# Table of band gap and ionisation energy for films that contain magnesium

All values in the table were calculated with MS2 using VASP. They cover the band gap and ionisation energy of 6 films that contain magnesium. Before these calculations, all structures were relaxed with r2SCAN.

| crystal | crystal structure | film | band gap (eV) | ionisation energy (eV) |
|---|---|---|---|---|
| MgPbSeS(11-20) | P-6m2 | 9.9 Å | 1.23 | 5.236 |
| MgO(10-10) | wurtzite | 14.3 Å | 3.14 | 5.464 |
| MgZnTe2(11-20) | R3m | 8.8 Å | 2.44 | 5.699 |
| MgTe(10-10) | P6_422 | 10.3 Å | 2.25 | 5.808 |
| MgCdSeS(11-20) | P3m1 | 8.3 Å | 2.54 | 6.193 |
| MgSb2O6(100) | P4_2/mnm | 4.7 Å | 2.16 | 8.275 |

The ionisation energy does not follow the band gap in any clear way. MgSb2O6(100) marks the upper end of the ionisation energy range with 8.275 eV, and MgPbSeS(11-20) the lower end with 5.236 eV.